# Data on crystals of space group P4/mmm: density, volume per atom, basal-plane Drude plasma energy and basal-plane product of resistivity and mean free path

This table collects calculated density, volume per atom, basal-plane Drude plasma energy and basal-plane product of resistivity and mean free path for 6 crystals of space group P4/mmm, obtained with RPBE as implemented in VASP.

| crystal | density (g/cm³) | volume per atom (Å³) | basal-plane Drude plasma energy (eV) | basal-plane product of resistivity and mean free path (×10⁻¹⁶ Ω m²) |
|---|---|---|---|---|
| HfTiC2 | 8.90 | 11.675 | 3.5 | 26.716 |
| HfNbC2 | 10.20 | 12.025 | 5.7 | 11.017 |
| ZrHfC2 | 9.38 | 13.004 | 3.1 | 33.079 |
| Al2RhIr | 10.47 | 13.835 | 4.5 | 19.301 |
| TiAl | 3.75 | 16.586 | 4.9 | 8.406 |
| AuPt | 19.07 | 17.067 | 6.8 | 7.533 |

Of all entries, AuPt has the largest volume per atom (17.067 Å³) and HfTiC2 the smallest (11.675 Å³). Where the volume per atom is larger, the basal-plane product of resistivity and mean free path is in most cases smaller.

Compared with HfTiC2, ZrHfC2 has the larger volume per atom (13.004 Å³ against 11.675 Å³), but its basal-plane product of resistivity and mean free path, 33.079 ×10⁻¹⁶ Ω m², is larger than the 26.716 ×10⁻¹⁶ Ω m² of HfTiC2. The 3 crystals that contain carbon have a mean volume per atom of 12.235 Å³, while the others average 15.829 Å³. With RPBE, volumes usually come out a little too large, and densities correspondingly a little too low.